Table of point defects in crystals that contain oxygen with their distance to the site's neighbours and change in volume per atom

Each row of the table belongs to one of 11 point defects in crystals that contain oxygen and shows its distance to the site's neighbours and change in volume per atom, as VASP calculates them with PBEsol.

| crystal | crystal structure | defect | mean distance to neighbours (Å) | change in volume (%) |
|---|---|---|---|---|
| SiGe3O8 | Immm | 16.7% B | 1.98 | −0.581 |
| Ta2O5 | Pbam | 25% W | 1.89 | −0.223 |
| BaSrNb2O6 | P4/mmm | 8.33% N | 1.98 | 0.132 |
| GaInCu2O4 | P-3m1 | Cd-doped, cell of 32 atoms | 2.23 | 0.216 |
| Ni3TeO6 | R3 | Fe-doped, cell of 40 atoms | 2.06 | 0.712 |
| HfO2 | P4_2/nmc | 25% F, +0.5% biaxial strain in the (001) plane | 2.24 | 0.736 |
| SrLi2Nb2O7 | Cmcm | N-doped, cell of 24 atoms | 2.12 | 0.812 |
| Ir3RuO8 | Cmmm | 6.25% F | 2.08 | 1.072 |
| Sr2TiO4 | I4/mmm | 2.78% Se | 2.52 | 2.313 |
| TiPO4 | Cmcm | 25% Ge | 1.75 | 2.451 |
| Si2GeSnO8 | Cmm2 | 12.5% H | 2.04 | 4.555 |

The smallest distance to the site's neighbours belongs to TiPO4 with 25% Ge (1.75 Å), the largest distance to the site's neighbours to Sr2TiO4 with 2.78% Se (2.52 Å). Knowing the change in volume per atom of a crystal in this table tells us little about its distance to the site's neighbours.